Using SevenNet with SevenNet-0, the surface energy and mean nearest-neighbour distance were calculated for 8 films with (001) faces. The table below shows what came out.

| crystal | crystal structure | film | surface energy (J/m²) | mean nearest-neighbour distance (Å) |
|---|---|---|---|---|
| Na2CdFeAs2(001) | P-4m2 | 14.4 Å | 0.2 | 2.820 |
| ZrNi(001) | Cmcm | 4.0 Å | 1.6 | 2.564 |
| TiSi2(001) | Cmcm | 5.3 Å | 1.5 | 2.471 |
| Ni2Ge(001) | Pnma | 14.6 Å | 1.4 | 2.391 |
| Ni2SiGe(001) | P2_1/m | 5.7 Å | 1.0 | 2.314 |
| InN(001) | rock salt | 11.6 Å | 0.3 | 2.305 |
| FeAs4(001) | C2/c | 8.9 Å | 0.7 | 2.300 |
| MnP(001) | Pnma | 8.8 Å | 1.6 | 2.283 |

The mean nearest-neighbour distance and the surface energy show no clear connection in these results. Ni2SiGe(001) and InN(001) have nearly the same mean nearest-neighbour distance, 2.314 Å and 2.305 Å, but their surface energy differs clearly: 1.0 J/m² against 0.3 J/m².